For 13 crystals that contain iron, the longitudinal speed of sound and mean nearest-neighbour distance were calculated with r2SCAN using GPAW, and the results are given in the table.

| crystal | structure | longitudinal speed of sound (km/s) | mean nearest-neighbour distance (Å) |
|---|---|---|---|
| NbFeP | half-Heusler | 7.27 | 2.3972 |
| FeCo | WC type | 7.34 | 2.4009 |
| FeCo | CsCl type | 6.55 | 2.4626 |
| FeNi3 | Cu3Au type | 6.35 | 2.4888 |
| VFeSb | half-Heusler | 5.78 | 2.4950 |
| TiFeTe | half-Heusler | 5.91 | 2.5316 |
| TaFeSb | half-Heusler | 5.26 | 2.5634 |
| NbFeSb | half-Heusler | 5.86 | 2.5665 |
| TaFe3 | Fm-3m | 4.88 | 2.5704 |
| NbFeBi | half-Heusler | 4.76 | 2.6204 |
| TaFe | CsCl type | 4.82 | 2.6596 |
| FePd3 | Cu3Au type | 5.11 | 2.7373 |
| Ta3Fe | Fm-3m | 4.45 | 2.7484 |

The highest longitudinal speed of sound in the table is found for FeCo (WC type) (7.34 km/s), and the lowest longitudinal speed of sound for Ta3Fe (4.45 km/s). In most cases, the longitudinal speed of sound is lower where the mean nearest-neighbour distance is larger.

One deviation is seen for FePd3 compared with NbFeBi: the mean nearest-neighbour distance is larger for FePd3 (2.7373 Å) than for NbFeBi (2.6204 Å), whereas the longitudinal speed of sound of FePd3 (5.11 km/s) is higher than that of NbFeBi (4.76 km/s). A mean longitudinal speed of sound of 4.85 km/s is obtained for the 4 crystals that contain tantalum, and one of 6.10 km/s for the rest.